### Table of work function and density of states near the Fermi level for films with (100) faces

This entry gives the calculated work function and density of states near the Fermi level for 20 films with (100) faces, obtained with PBEsol in SIESTA 5.4.2. A separate method, r2SCAN, supplies the relaxed crystal structures used here.

<table>
<tr><th>crystal</th><th>crystal structure</th><th>film</th><th>work function (eV)</th><th>DOS within 0.2 eV of the Fermi level (states/eV per atom)</th></tr>
<tr><td>TaMo2(100)</td><td>Fmmm</td><td>6.3 Å</td><td>3.4</td><td>1.37</td></tr>
<tr><td>Rh2Ru5(100)</td><td>C2/m</td><td>13.2 Å</td><td>4.6</td><td>1.23</td></tr>
<tr><td>TaW(100)</td><td>Cmmm</td><td>8.0 Å</td><td>3.4</td><td>1.02</td></tr>
<tr><td>WMoN(100)</td><td>I-4m2</td><td>4.2 Å</td><td>4.0</td><td>0.85</td></tr>
<tr><td>Pd4S(100)</td><td>P-42_1c</td><td>10.2 Å</td><td>4.8</td><td>0.85</td></tr>
<tr><td>Cu2SiTe3(100)</td><td>Imm2</td><td>6.3 Å</td><td>5.1</td><td>0.85</td></tr>
<tr><td>Lu2Pd2Pb(100)</td><td>P4/mbm</td><td>3.8 Å</td><td>3.5</td><td>0.70</td></tr>
<tr><td>RuWN(100)</td><td>P4/nmm</td><td>7.0 Å</td><td>4.5</td><td>0.65</td></tr>
<tr><td>ZrHf3Ti2N6(100)</td><td>C2/m</td><td>4.7 Å</td><td>3.1</td><td>0.60</td></tr>
<tr><td>TiNiGe2(100)</td><td>Pmn2_1</td><td>3.9 Å</td><td>4.4</td><td>0.57</td></tr>
<tr><td>HfNiGe2(100)</td><td>Pmn2_1</td><td>7.8 Å</td><td>4.1</td><td>0.57</td></tr>
<tr><td>CrP2(100)</td><td>C2/m</td><td>7.1 Å</td><td>4.7</td><td>0.56</td></tr>
<tr><td>Al4CuRu(100)</td><td>I422</td><td>11.9 Å</td><td>4.1</td><td>0.47</td></tr>
<tr><td>LaCuAuGe2(100)</td><td>I-4m2</td><td>8.5 Å</td><td>3.7</td><td>0.44</td></tr>
<tr><td>BaPtSi3(100)</td><td>I4mm</td><td>11.0 Å</td><td>3.3</td><td>0.42</td></tr>
<tr><td>NiPdSi2(100)</td><td>P2_1</td><td>4.5 Å</td><td>4.8</td><td>0.42</td></tr>
<tr><td>Ca2CuCl2O2(100)</td><td>I4/mmm</td><td>7.6 Å</td><td>5.2</td><td>0.38</td></tr>
<tr><td>Al6CuRu2(100)</td><td>C2/m</td><td>12.5 Å</td><td>3.8</td><td>0.37</td></tr>
<tr><td>SrCu2Sb2(100)</td><td>P4/nmm</td><td>11.3 Å</td><td>3.8</td><td>0.31</td></tr>
<tr><td>Cu2As(100)</td><td>P4/nmm</td><td>9.4 Å</td><td>4.8</td><td>0.30</td></tr>
</table>

No clear pattern connects the densities of states near the Fermi level in this table with the work functions. Ca2CuCl2O2(100) shows the largest work function in the table, at 5.2 eV, while ZrHf3Ti2N6(100) shows the smallest work function, at 3.1 eV.